Here are 17 crystals that contain oxygen. The columns show minimum direct gaps. These are calculated values. The method is HSE06, and the program is the unnamed code. The crystal structures were relaxed beforehand with PBE. The mean atomic mass is not a calculated result. It follows from the formula.

| crystal | minimum direct gap (eV) | mean atomic mass (u) |
|---|---|---|
| HfO2 (rutile) | 5.55 | 70 |
| PbZrO3 (cubic perovskite) | 3.48 | 69 |
| HfSnO4 (Cmmm) | 3.83 | 60 |
| LaCuO2 (R-3m) | 4.07 | 59 |
| ZrHfO4 (P2/c) | 5.82 | 56 |
| SnO2 (C222_1) | 3.73 | 50 |
| Zr2HfTiO8 (P-4m2) | 3.79 | 45 |
| TaVO5 (I4mm) | 1.35 | 45 |
| Ba2SrTi3O9 (P4/mmm) | 3.33 | 43 |
| Sr4NbAlO8 (C2/m) | 3.96 | 43 |
| MgRh2O4 (spinel) | 3.15 | 42 |
| LaYAl2O6 (Imm2) | 5.75 | 38 |
| LaYAl2O6 (P4/mmm) | 4.71 | 38 |
| ZrTiO4 (P-4m2) | 3.94 | 34 |
| Mg2ZnGeO4 (Amm2) | 2.88 | 31 |
| KSrCO3F (P-6m2) | 5.81 | 29 |
| CaO (rock salt) | 5.75 | 28 |

The top value of the minimum direct gap belongs to ZrHfO4: 5.82 eV. The bottom value belongs to TaVO5: 1.35 eV. Compare the mean atomic mass with the minimum direct gap. No clear pattern appears. HfO2 and PbZrO3 have nearly the same mean atomic mass: 70 u and 69 u. Their minimum direct gap differs clearly: 5.55 eV and 3.48 eV.